For 15 crystals that contain vanadium, we calculated the densities of states near the Fermi level with PBE, using VASP 6.6.1. The results are collected in the table below. The crystal structures were relaxed beforehand with PBEsol, a different method from the one used for these values. Keep in mind that the mean atomic mass comes from the formula alone, not from the calculations.

| crystal | DOS within 0.2 eV of the Fermi level (states/eV per atom) | mean atomic mass (u) |
|---|---|---|
| NbVN2 (Imm2) | 0.148 | 43.0 |
| Sc2V2CuIr (P4/mmm) | 0.821 | 74.6 |
| V2O3 (R-3m) | 0.423 | 30.0 |
| V2N (I4_1/amd) | 0.883 | 38.6 |
| ZrV2CN2 (P3m1) | 0.619 | 38.9 |
| VCoB2 (I-4m2) | 0.495 | 32.9 |
| V6CN2 (P312) | 0.508 | 38.4 |
| HfVSiGe (Pmm2) | 0.685 | 82.5 |
| Zr2Hf2VN5 (R-3m) | 0.409 | 66.0 |
| VZn6Mo (P4/mmm) | 0.310 | 67.4 |
| HfVRe (Imma) | 0.510 | 138.5 |
| V4CN3 (Pmmm) | 0.746 | 32.2 |
| V3Si (Pm-3n) | 1.491 | 45.2 |
| V3Ge (Pm-3n) | 1.483 | 56.4 |
| Ta2V3CN4 (I4/mmm) | 0.650 | 58.3 |

At the top of the range in density of states near the Fermi level sits V3Si with 1.491 states/eV per atom, and at the bottom NbVN2 with 0.148 states/eV per atom. No clear tendency links the density of states near the Fermi level to the mean atomic mass in this table. The density of states near the Fermi level barely separates V6CN2 and HfVRe, at 0.508 states/eV per atom and 0.510 states/eV per atom. The mean atomic mass does: 38.4 u against 138.5 u.